Using VASP 6.6.1 with LDA, I calculated the formation energy, refractive index and maximum zone-centre phonon frequency without LO shift of 14 crystals that contain zinc, and these are the values.

| crystal | structure | formation energy (eV/atom) | long-wavelength refractive index | max. phonon at Γ, no LO shift (cm⁻¹) |
|---|---|---|---|---|
| Zn2SeS | P3m1 | -0.76 | 2.6 | 312.90 |
| MgZnSeS | P3m1 | -1.05 | 2.3 | 360.36 |
| MgZn2S3 | Imm2 | -1.09 | 2.3 | 372.93 |
| Mg3ZnS4 | P4/mmm | -1.35 | 2.6 | 329.88 |
| Sc2ZnO4 | spinel | -3.29 | 2.1 | 640.07 |
| MgZnSi2O6 | R3 | -2.88 | 1.9 | 790.22 |
| CaZnSeS | P3m1 | -1.23 | 2.3 | 355.50 |
| Mg3ZnO4 | P4/mmm | -2.76 | 1.9 | 619.75 |
| MgZnO2 | P-4m2 | -2.34 | 1.9 | 560.47 |
| MgZn2O3 | Imm2 | -2.14 | 2.0 | 562.00 |
| MgZnGe2O6 | R3 | -2.26 | 2.0 | 701.00 |
| MgZnO2 | R-3m | -2.38 | 2.0 | 553.29 |
| MgZnO2 | R3m | -2.34 | 2.0 | 632.42 |
| MgZnSn2O6 | R3 | -2.18 | 2.1 | 628.90 |

Of all entries, MgZnSi2O6 shows the highest maximum zone-centre phonon frequency without LO shift, at 790.22 cm⁻¹, while the lowest maximum zone-centre phonon frequency without LO shift belongs to Zn2SeS, at 312.90 cm⁻¹. The formation energy and the maximum zone-centre phonon frequency without LO shift tend to run against each other: a higher formation energy mostly comes with a lower maximum zone-centre phonon frequency without LO shift. This does not hold for MgZnGe2O6 and Mg3ZnO4. With -2.26 eV/atom against -2.76 eV/atom, MgZnGe2O6 has the higher formation energy, yet its maximum zone-centre phonon frequency without LO shift is higher: 701.00 cm⁻¹ against 619.75 cm⁻¹. For the 5 crystals that contain sulfur, the maximum zone-centre phonon frequency without LO shift averages 346.31 cm⁻¹, while the others average 632.01 cm⁻¹.

The calculations say nothing about whether each of these crystals can actually be made. Some are known only on paper.